# The Young's modulus and mean nearest-neighbour distance of crystals of four elements

For each of 8 crystals of four elements, the table gives the Young's modulus and mean nearest-neighbour distance, computed with PBEsol using the VASP code.

```
crystal      structure  Young's modulus (GPa)  mean nearest-neighbour distance (Å)
AlPbS2F         P4/mmm                 147.77                               2.3158
SrLi2PbH6       P4/mmm                 104.55                               2.0158
AlGa4As4P        I-4m2                 110.07                               2.4281
Lu3YNi4Sb4       P-43m                 164.09                               2.6815
Sc2Al3InN6        P31m                 177.17                               1.9440
BaHf2PbO6         Pmm2                 217.68                               2.1804
Al3GaIn2Sb6       P3m1                  63.68                               2.6926
CsNaGeF6         F-43m                  30.98                               2.0233
```

As far as this table goes, the Young's modulus and the mean nearest-neighbour distance seem to be unrelated. Of all the crystals here, BaHf2PbO6 has the highest Young's modulus, at 217.68 GPa, and CsNaGeF6 the lowest Young's modulus, at 30.98 GPa.